### Computed longitudinal speed of sound and Young's modulus, crystals of three elements

Calculations with PBE in SIESTA gave the longitudinal speed of sound and Young's modulus shown below for 17 crystals of three elements.

| crystal | structure | longitudinal speed of sound (km/s) | Young's modulus (GPa) |
|---|---|---|---|
| Al2FeRh | Heusler | 6.994 | 279.4 |
| Sc3TlC | Pm-3m | 5.827 | 194.4 |
| CoPtSi | half-Heusler | 5.118 | 186.5 |
| Ti2ZnSn | Pmmm | 5.255 | 145.7 |
| KZnF3 | cubic perovskite | 6.064 | 108.5 |
| Zn2TeSe | P4/mmm | 4.203 | 86.9 |
| KMnF3 | cubic perovskite | 5.935 | 85.6 |
| Ba2SeS | P4/mmm | 3.945 | 58.6 |
| ZnHgS2 | P3m1 | 3.874 | 55.9 |
| ZnSiSb2 | R3m | 3.840 | 47.5 |
| Cd6SeS5 | P3m1 | 4.024 | 45.8 |
| ZnCdTe2 | Pmc2_1 | 3.456 | 44.8 |
| RbK3H4 | Pm-3m | 3.934 | 24.4 |
| KTlCl2 | P-3m1 | 2.856 | 21.7 |
| NaAsF6 | Fm-3m | 3.654 | 20.5 |
| K4HBr3 | Pm-3m | 3.216 | 19.3 |
| CsAu3O2 | P-3m1 | 1.621 | 13.5 |

The Young's modulus ranges from 13.5 GPa for CsAu3O2 to 279.4 GPa for Al2FeRh. The Young's modulus and the longitudinal speed of sound tend to rise together. Where the Young's modulus is higher, the longitudinal speed of sound is mostly higher. The tendency does not hold for CoPtSi and KMnF3. Although CoPtSi has the higher Young's modulus, 186.5 GPa against 85.6 GPa, its longitudinal speed of sound of 5.118 km/s is lower than the 5.935 km/s of KMnF3.